Formation energy, band gap and volume per atom calculated for crystals that contain tellurium

We calculated the formation energy, band gap and volume per atom of 9 crystals that contain tellurium with PBEsol in the unnamed plane-wave code. The table gives the values.

| crystal | formation energy (eV/atom) | band gap (eV) | volume per atom (Å³) |
|---|---|---|---|
| KLuTe2 (I4/mcm) | -1.1045 | 1.51 | 34.624 |
| TeO2 (P4_12_12) | -1.0618 | 2.86 | 14.559 |
| Mg4Te3Se (Pm) | -0.9136 | 2.00 | 31.412 |
| Ga2Tl2TeSe3 (Fmm2) | -0.4738 | 0.20 | 26.463 |
| Zn2CdTe2Se (Cm) | -0.4553 | 0.70 | 27.811 |
| MgZnHgTe3 (C222) | -0.4398 | 0.71 | 31.794 |
| ZnInAsTe (R3m) | -0.2884 | 0.23 | 28.117 |
| Ga3Te4 (Fd-3m) | -0.1542 | 0.00 | 28.146 |
| CuPbTe2 (P4/mmm) | 0.1012 | 0.00 | 26.936 |

- A higher formation energy tended to go with a smaller band gap in this set.
- Against this tendency, MgZnHgTe3 had a higher formation energy than Ga2Tl2TeSe3 (-0.4398 eV/atom against -0.4738 eV/atom) but a band gap that was larger (0.71 eV against 0.20 eV).
- The highest formation energy in the table was found for CuPbTe2 (0.1012 eV/atom), the lowest formation energy for KLuTe2 (-1.1045 eV/atom).